### Computed maximum shift of a host atom, density of states near the Fermi level and maximum atomic spin moment for point defects in crystals that contain manganese

We calculated the maximum shift of a host atom, density of states near the Fermi level and maximum atomic spin moment of 9 point defects in crystals that contain manganese with PBEsol, using the unnamed code, and list them in the following table.

\begin{tabular}{lrrrrr}
\hline
crystal & crystal structure & defect & max. shift of a host atom (Å) & DOS within 0.4 eV of the Fermi level (states/eV per atom) & max. spin moment of an atom (μB) \\
\hline
MnFe3 & P4/mmm & Fe-on-Mn antisite, cell of 32 atoms & 0.015 & 1.07 & 2.33 \\
MnNiP & P-62m & Ni vacancy, cell of 26 atoms & 0.121 & 0.68 & 2.32 \\
NaMnP & P4/nmm & Li interstitial, cell of 25 atoms & 1.602 & 0.58 & 1.37 \\
LaMnSi2 & Cmcm & La vacancy, cell of 31 atoms & 0.102 & 0.55 & 1.81 \\
MnAlFeAu & F-43m & Au-on-Mn antisite, cell of 32 atoms & 0.100 & 0.55 & 3.05 \\
MnAl2FeRh4 & P4/mmm & Mn-on-Al antisite (site 2 of 2), cell of 32 atoms & 0.006 & 0.53 & 3.64 \\
MnPt5P & P4/mmm & N interstitial, cell of 29 atoms & 0.147 & 0.43 & 3.91 \\
LiMnPd2 & Heusler & Mn-on-Pd antisite, cell of 32 atoms & 0.055 & 0.41 & 3.77 \\
MnCdSeS & R3m & Se vacancy, cell of 31 atoms & 0.524 & 0.24 & 4.15 \\
\hline
\end{tabular}

The largest maximum shift of a host atom in the table belongs to the Li interstitial in NaMnP (1.602 Å), the smallest maximum shift of a host atom to the Mn-on-Al antisite in MnAl2FeRh4 (0.006 Å). Compared across the table, density of states near the Fermi level and maximum shift of a host atom follow no evident pattern. For the 3 crystals that contain phosphorus, the mean maximum shift of a host atom comes to 0.623 Å. The other crystals average 0.134 Å.